Bulk modulus and density in crystals of three elements, calculated values

The table lists the bulk modulus and density of 11 crystals of three elements, calculated with PET-OMat-S in UPET.

```
crystal    structure  bulk modulus (GPa)  density (g/cm³)
K2AgBi          Cmcm                14.8              4.4
SiGeSn2   I2_12_12_1                48.2              4.9
Al2GaSb3        P3m1                48.4              4.5
Ga3Sb2P         Imm2                51.5              5.0
ZrNiSi2         P4mm               115.3              5.6
Hf3Ge3N8         P-6               141.1              6.9
Fe2SiGe        P-6m2               161.2              6.5
Al2CoRh       P4/mmm               180.3              7.1
Mo6As5P        P-62m               185.1              8.5
FePtB2        Pmc2_1               209.4             12.0
CrMoN2      P6_3/mmc               345.0              8.1
```

The density and the bulk modulus mostly rise together across the table. SiGeSn2 has a higher density than Al2GaSb3 (4.9 g/cm³ against 4.5 g/cm³). Its bulk modulus, at 48.2 GPa, is nevertheless lower than the 48.4 GPa of Al2GaSb3.